## Calculated mean nearest-neighbour distance and band gap for crystals of space group Pmm2

Here we look at 13 crystals of space group Pmm2. Their mean nearest-neighbour distance and band gap were calculated with PBEsol in ABINIT and are given in the table.

```
crystal     mean nearest-neighbour distance (Å)  band gap (eV)
BaZr2PbO6                                2.1791            3.4
Al7GaN8                                  1.9001            3.1
Ca2TiSnO6                                2.0062            2.8
BaSrZrTiO6                               2.1351            2.3
GaAlP2                                   2.3635            1.4
Na2CdSiO4                                2.0157            0.7
Pb2TeS                                   2.9637            0.3
LaZrHf2                                  3.1006            0.0
TaW2MoC4                                 2.1801            0.0
LuZrHf2                                  3.1344            0.0
CuAuIBr                                  2.5426            0.0
SnPbTe2                                  3.1558            0.0
VW2MoC4                                  2.1596            0.0
```

- Compare BaZr2PbO6 and TaW2MoC4. Their mean nearest-neighbour distances are close, at 2.1791 Å and 2.1801 Å, while the band gap is 3.4 eV for BaZr2PbO6 and 0.0 eV for TaW2MoC4.
- The mean nearest-neighbour distance and the band gap mostly move in opposite directions here.
- The tendency does not hold everywhere. Compare Pb2TeS and VW2MoC4: the mean nearest-neighbour distance is 2.9637 Å for Pb2TeS and 2.1596 Å for VW2MoC4, while the band gap is 0.3 eV for Pb2TeS and 0.0 eV for VW2MoC4, so the band gap of Pb2TeS is larger.
- A similar exception appears for BaZr2PbO6 and Na2CdSiO4. Here the mean nearest-neighbour distance of BaZr2PbO6 is larger, 2.1791 Å against 2.0157 Å for Na2CdSiO4, but the band gap of BaZr2PbO6 is larger: 3.4 eV compared with 0.7 eV.
- Among the crystals that contain oxygen, 4 in all, the mean band gap is 2.3 eV, while the remaining crystals average 0.5 eV.